Table of calculated mean nearest-neighbour distance and band gap for crystals of space group I-42m

Listed below are the mean nearest-neighbour distance and band gap of 12 crystals of space group I-42m, as calculated with PBEsol using VASP. The mean atomic mass is given for reference and is derived from the chemical formula alone.

| crystal | mean atomic mass (u) | mean nearest-neighbour distance (Å) | band gap (eV) |
|---|---|---|---|
| LiGa2CuS4 | 42.27 | 2.288 | 1.1 |
| CaAg2GeO4 | 49.06 | 1.964 | 0.3 |
| KAg2AsO4 | 49.22 | 2.016 | 0.0 |
| NaLaSn2O6 | 49.53 | 2.144 | 2.0 |
| ZnAl2SiAs4 | 55.89 | 2.401 | 1.2 |
| SrCaPb2S6 | 73.45 | 2.564 | 0.0 |
| Ca2InAgSe4 | 77.34 | 2.660 | 1.2 |
| Ga2CdSe4 | 81.11 | 2.465 | 0.9 |
| Zr3HfSe8 | 90.33 | 2.634 | 0.5 |
| NaAg2SbTe4 | 108.86 | 2.790 | 0.2 |
| TiCu2HgTe4 | 110.74 | 2.595 | 0.0 |
| ZnAg2SnTe4 | 113.78 | 2.693 | 0.0 |

- Where the mean nearest-neighbour distance is larger, the mean atomic mass is mostly higher too.
- This trend is not followed by LiGa2CuS4 and KAg2AsO4. For LiGa2CuS4, the mean nearest-neighbour distance is 2.288 Å and the mean atomic mass is 42.27 u, while for KAg2AsO4 they are 2.016 Å and 49.22 u. Thus the mean nearest-neighbour distance of LiGa2CuS4 is larger, but its mean atomic mass is lower.
- The mean nearest-neighbour distance of SrCaPb2S6 is 2.564 Å, close to the 2.595 Å of TiCu2HgTe4, whereas the mean atomic mass is 73.45 u for SrCaPb2S6 and 110.74 u for TiCu2HgTe4.